# Calculated minimum direct gap and ionisation energy for films with (100) faces

For 11 films with (100) faces, the minimum direct gap and ionisation energy were calculated with PBE using CP2K. The results are collected in the following table.

```
crystal            crystal structure                     film  minimum direct gap (eV)  ionisation energy (eV)
NaZnSb(100)                   P4/nmm                    8.9 Å                      0.2                   3.483
SiGe(100)                       Pmma          9.9 Å, H-capped                      1.2                   4.254
Si2Ge2SbN3O2(100)                  –  10 Å, Sb at the surface                      1.0                   4.276
Mg3Zn2Cd3O8(100)                   –   8 Å, Cd at the surface                      1.4                   4.601
MgSiN2(100)                   Pna2_1                    5.3 Å                      2.4                   4.913
ZnCd4Te5(100)                   Imm2                    6.9 Å                      1.6                   5.268
Cd3TeSeS(100)                   Imm2                    6.6 Å                      1.2                   5.380
AlB2N3(100)                     Imm2                    4.1 Å                      1.2                   5.483
BaSrZr2O6(100)                 I-42m                    8.8 Å                      3.8                   5.700
TaSi2BiO8(100)                 I-4m2                   10.3 Å                      2.5                   6.720
TiO2(100)                   P4_2/mnm                   11.5 Å                      2.0                   7.663
```

Ordering the crystals by minimum direct gap shows that the ionisation energy mostly follows. Those with a larger minimum direct gap usually have a higher ionisation energy. Against this tendency, MgSiN2(100) has a larger minimum direct gap than AlB2N3(100) (2.4 eV and 1.2 eV) but a lower ionisation energy (4.913 eV and 5.483 eV). Taken as a group, the 3 crystals that contain zinc have a mean minimum direct gap of 1.1 eV, against 1.9 eV for the rest of the table. The largest minimum direct gap in the table belongs to BaSrZr2O6(100) (3.8 eV), whereas the smallest minimum direct gap is found for NaZnSb(100) (0.2 eV).